On the effective electron mass and band gap of crystals that contain oxygen

Using GPAW with TASK, we computed effective electron mass and band gap for 15 crystals that contain oxygen. The values follow. Structures were relaxed beforehand with r2SCAN.

<table>
<tr><th>crystal</th><th>structure</th><th>electron mass (mₑ)</th><th>band gap (eV)</th></tr>
<tr><td>CaCo2O4</td><td>spinel</td><td>1.794</td><td>1.694</td></tr>
<tr><td>Ba2TiPbO6</td><td>Fm-3m</td><td>0.359</td><td>2.186</td></tr>
<tr><td>HfGeO4</td><td>Cmmm</td><td>0.389</td><td>2.982</td></tr>
<tr><td>SrSnO3</td><td>cubic perovskite</td><td>0.248</td><td>3.005</td></tr>
<tr><td>AgCNO</td><td>R3m</td><td>0.677</td><td>3.505</td></tr>
<tr><td>Ba2MgWO6</td><td>Fm-3m</td><td>1.261</td><td>3.747</td></tr>
<tr><td>ScNbSi2O8</td><td>I-4m2</td><td>2.441</td><td>3.780</td></tr>
<tr><td>Ca2H3NO6</td><td>P-62m</td><td>2.566</td><td>3.883</td></tr>
<tr><td>BaCaScTaO6</td><td>F-43m</td><td>0.610</td><td>4.313</td></tr>
<tr><td>SrHfO3</td><td>cubic perovskite</td><td>0.503</td><td>5.192</td></tr>
<tr><td>Hf2SiSnO8</td><td>I-4m2</td><td>0.752</td><td>5.204</td></tr>
<tr><td>Si3SnO8</td><td>C2/m</td><td>0.465</td><td>5.335</td></tr>
<tr><td>LiCNO</td><td>R3m</td><td>2.074</td><td>7.074</td></tr>
<tr><td>HfSiO4</td><td>F-43m</td><td>0.653</td><td>7.570</td></tr>
<tr><td>SiO2</td><td>P6_222</td><td>0.543</td><td>8.704</td></tr>
</table>

In this set, the band gap does not follow the effective electron mass in any clear way. For the 5 entries that contain silicon, the mean band gap comes to 6.119 eV, compared with 3.758 eV for the rest. SiO2 shows the largest band gap here (8.704 eV), while CaCo2O4 shows the smallest (1.694 eV).